# Density and mean nearest-neighbour distance of crystals of space group R3 that contain sulfur

The table lists the density and mean nearest-neighbour distance of 11 crystals of space group R3 that contain sulfur, calculated with r2SCAN+D3(BJ) in VASP 6.6.1. No calculation is needed for the mean atomic mass, which the formula fixes.

| crystal | mean atomic mass (u) | density (g/cm³) | mean nearest-neighbour distance (Å) |
|---|---|---|---|
| VS6N2 | 30.15 | 2.9 | 1.76 |
| VP2S6 | 33.92 | 2.7 | 2.07 |
| Ag6AsPS6 | 67.53 | 5.5 | 2.30 |
| SnBiPS6 | 61.22 | 4.7 | 2.35 |
| VSb2S6 | 54.09 | 4.0 | 2.40 |
| TiTaSnS6 | 59.99 | 4.7 | 2.43 |
| ZrHfTiS6 | 56.66 | 4.4 | 2.47 |
| TiSn2Se3S3 | 68.71 | 4.8 | 2.53 |
| Hf3SeS5 | 86.08 | 6.3 | 2.55 |
| Hf3Se5S | 106.93 | 7.2 | 2.60 |
| Sn3Se4S2 | 81.79 | 5.4 | 2.64 |

On the whole, entries whose density is higher also show a higher mean atomic mass. VS6N2 runs against this trend: its density is higher than that of VP2S6 (2.9 g/cm³ against 2.7 g/cm³), yet its mean atomic mass, at 30.15 u, is lower than the 33.92 u of VP2S6. More room per atom explains why VP2S6 is less dense than VS6N2 despite its heavier atoms. The volume per atom is 20.8 Å³ for VP2S6 and 17.1 Å³ for VS6N2. Of all entries, Hf3Se5S has the highest density, at 7.2 g/cm³, and VP2S6 the lowest, at 2.7 g/cm³. Mean density: 3.2 g/cm³ for the 3 crystals that contain vanadium, 5.4 g/cm³ for the others.

Some of these crystals exist only on paper, and calculations like these cannot tell which ones can be made.